# Computed longitudinal speed of sound and volume per atom for a set of crystals that contain gallium

This table contains 17 crystals that contain gallium. For each, the longitudinal speed of sound and volume per atom were calculated with SevenNet-0 in SevenNet 0.13.0.

| crystal | longitudinal speed of sound (km/s) | volume per atom (Å³) |
|---|---|---|
| GaIn2Sb3 (Cc) | 3.172 | 34.3 |
| Ga3InSb2As2 (Cmm2) | 3.549 | 28.3 |
| GaIn3As4 (P-43m) | 3.712 | 28.1 |
| AlGaIn2Se6 (P-6m2) | 3.451 | 25.4 |
| Ga5Sb2As2P (R3m) | 3.804 | 25.4 |
| AlGa2SbP2 (P3m1) | 4.830 | 23.2 |
| Y3Ga2Ir2Sb2 (C2/m) | 3.539 | 21.4 |
| GaCdCuS3 (Cc) | 4.516 | 21.3 |
| GaAs (NiAs type) | 3.426 | 19.8 |
| Ga3BP4 (P-43m) | 5.803 | 18.1 |
| GaB3P4 (P-43m) | 6.865 | 13.5 |
| GaIn2BiO6 (R3) | 5.039 | 13.3 |
| V2MnGa2Ni3 (Pn-3m) | 4.652 | 12.1 |
| KNaGa2O4 (P-1) | 6.192 | 11.8 |
| Li3AlGa2SO5 (P1) | 6.328 | 10.1 |
| AlGaO3 (R3m) | 7.828 | 9.9 |
| GaHO2 (Pnma) | 6.830 | 8.5 |

- Across the table, the volume per atom mostly decreases as the longitudinal speed of sound increases.
- The tendency does not hold for Ga5Sb2As2P compared with GaAs. Although the longitudinal speed of sound of Ga5Sb2As2P is higher, at 3.804 km/s against 3.426 km/s, its volume per atom of 25.4 Å³ is larger than the 19.8 Å³ of GaAs.
- Splitting the table gives 5 crystals that contain oxygen, with a mean volume per atom of 10.7 Å³. The other crystals average 22.6 Å³.
- The volume per atom is largest for GaIn2Sb3, at 34.3 Å³, and smallest for GaHO2, at 8.5 Å³.